A table of maximum shift of a host atom and defect formation energy for point defects in crystals that contain arsenic

The table below lists the maximum shift of a host atom and defect formation energy of 11 point defects in crystals that contain arsenic, all calculated with PET-OMAD-S in UPET.

<table>
<tr><th>crystal</th><th>crystal structure</th><th>defect</th><th>max. shift of a host atom (Å)</th><th>defect formation energy (eV)</th></tr>
<tr><td>Ga4Sb3As</td><td>P-43m</td><td>Sb interstitial, cell of 33 atoms</td><td>2.207</td><td>2.83</td></tr>
<tr><td>GaInAs2</td><td>R3m</td><td>As vacancy (next to 1 Ga and 3 In), cell of 27 atoms</td><td>0.504</td><td>1.68</td></tr>
<tr><td>Ag3AsS4</td><td>P-43m</td><td>As-on-S antisite, cell of 32 atoms</td><td>0.104</td><td>1.14</td></tr>
<tr><td>GaInSbAs</td><td>P3m1</td><td>Cu interstitial, cell of 37 atoms</td><td>0.105</td><td>1.04</td></tr>
<tr><td>GaBAs2</td><td>R3m</td><td>As-on-B antisite, cell of 28 atoms</td><td>0.404</td><td>0.72</td></tr>
<tr><td>Bi7AsSe4</td><td>P3m1</td><td>As-on-Bi antisite (site 2 of 7), cell of 36 atoms</td><td>0.156</td><td>0.20</td></tr>
<tr><td>AlInBiAs</td><td>Pmm2</td><td>In-on-Al antisite, cell of 32 atoms</td><td>0.152</td><td>0.14</td></tr>
<tr><td>Al2In3Sb4As</td><td>Cm</td><td>Al-on-In antisite (site 3 of 3), cell of 30 atoms</td><td>0.139</td><td>-0.10</td></tr>
<tr><td>ZrAs2</td><td>Pnma</td><td>As vacancy (8-fold site), cell of 23 atoms</td><td>0.210</td><td>-0.21</td></tr>
<tr><td>Mg4PbAs2P2</td><td>P4/mmm</td><td>Mg-on-Pb antisite, cell of 36 atoms</td><td>0.192</td><td>-0.57</td></tr>
<tr><td>Al6Sb2AsP3</td><td>C2</td><td>P-on-Sb antisite, cell of 36 atoms</td><td>0.219</td><td>-1.02</td></tr>
</table>

The largest maximum shift of a host atom in the table belongs to the Sb interstitial in Ga4Sb3As, at 2.207 Å, and the smallest maximum shift of a host atom to the As-on-S antisite in Ag3AsS4, at 0.104 Å. In this table, defect formation energy and maximum shift of a host atom show no clear relation.

These are neutral defects. Their energies are calculated for atoms exchanged with the pure elements.